### Change in volume per atom, distance to the site's neighbours and substitution energy of boron-doped crystals: calculated values

Using SevenNet with SevenNet-0, I calculated the change in volume per atom, distance to the site's neighbours and substitution energy of 11 boron-doped crystals, and these are the values.

\begin{tabular}{lrrrrr}
\hline
crystal & crystal structure & defect & change in volume (\%) & mean distance to neighbours (Å) & substitution energy (eV) \\
\hline
C & Ia-3 & B-doped, cell of 32 atoms & 0.8 & 1.639 & 1.556 \\
SiC & R3m & B-doped, cell of 40 atoms & 1.1 & 2.003 & 1.593 \\
TiSi4C5 & R3m & B-doped, cell of 40 atoms & 1.2 & 2.009 & 1.431 \\
Si9Ge & R3m & B-doped, cell of 30 atoms & -2.4 & 2.157 & 0.814 \\
Si3Ge5 & P3m1 & B-doped, cell of 32 atoms & -2.4 & 2.179 & 1.282 \\
Si3Sn & Cm & B-doped, cell of 24 atoms & -3.0 & 2.234 & 0.418 \\
ScTaCO & P-6m2 & B-doped, cell of 32 atoms & 1.1 & 2.269 & 0.919 \\
HfTa2Nb2C5 & R3m & B-doped, cell of 30 atoms & 0.7 & 2.303 & -0.154 \\
Hf3CN2 & P2/m & B-doped, cell of 24 atoms & 1.6 & 2.317 & 2.377 \\
Hf2CN & R-3m & B-doped, cell of 28 atoms & 0.9 & 2.327 & 0.976 \\
TaNbC2 & P-6m2 & B-doped, cell of 32 atoms & 0.7 & 2.360 & -0.090 \\
\hline
\end{tabular}

As a tendency, I see a higher substitution energy in the crystals whose change in volume per atom is larger. This does not hold for B-doped ScTaCO and B-doped C. With 1.1 % against 0.8 %, B-doped ScTaCO has the larger change in volume per atom, yet its substitution energy is lower: 0.919 eV against 1.556 eV. Averaged over the 3 crystals that contain tantalum, the substitution energy is 0.225 eV, against 1.306 eV for the rest.

The defects are neutral, and their energies refer to atoms exchanged with the pure elements.